For 11 crystals that contain oxygen, the bulk modulus, transverse speed of sound, Poisson's ratio and longitudinal speed of sound given below were calculated with SevenNet-0+D3(BJ) using SevenNet.

<table>
<tr><th>crystal</th><th>bulk modulus (GPa)</th><th>transverse speed of sound (km/s)</th><th>Poisson's ratio</th><th>longitudinal speed of sound (km/s)</th></tr>
<tr><td>Zr2SiSnO8 (Cmm2)</td><td>213</td><td>4.1</td><td>0.3080</td><td>7.849</td></tr>
<tr><td>Hf2SiSnO8 (Imm2)</td><td>212</td><td>3.4</td><td>0.3117</td><td>6.570</td></tr>
<tr><td>Lu2AlGaO6 (R3)</td><td>188</td><td>3.2</td><td>0.3121</td><td>6.083</td></tr>
<tr><td>MgZnGa4O8 (F-43m)</td><td>171</td><td>3.4</td><td>0.3298</td><td>6.823</td></tr>
<tr><td>BaSrTiSnO6 (F-43m)</td><td>160</td><td>3.9</td><td>0.2552</td><td>6.823</td></tr>
<tr><td>LuScSi2O7 (C2)</td><td>149</td><td>3.6</td><td>0.3106</td><td>6.956</td></tr>
<tr><td>KLaTi2O6 (Amm2)</td><td>147</td><td>3.7</td><td>0.2968</td><td>6.839</td></tr>
<tr><td>ZnCd2O3 (Cmc2_1)</td><td>112</td><td>1.9</td><td>0.4070</td><td>4.752</td></tr>
<tr><td>Ge4SN4O (Cm)</td><td>64</td><td>3.2</td><td>0.2060</td><td>5.267</td></tr>
<tr><td>Ca4SbAsO (I4mm)</td><td>52</td><td>2.5</td><td>0.3057</td><td>4.697</td></tr>
<tr><td>TiSi3Sn2O12 (P2)</td><td>23</td><td>2.1</td><td>0.2220</td><td>3.569</td></tr>
</table>

A higher bulk modulus tends to go with a higher longitudinal speed of sound, although not in every case. Take Hf2SiSnO8 and LuScSi2O7. The bulk modulus of Hf2SiSnO8 is higher, 212 GPa against 149 GPa, but its longitudinal speed of sound, 6.570 km/s, is lower than that of LuScSi2O7, 6.956 km/s. Lu2AlGaO6 is a further exception when compared with KLaTi2O6. Its bulk modulus is higher, 188 GPa versus 147 GPa, but its longitudinal speed of sound is lower, 6.083 km/s versus 6.839 km/s.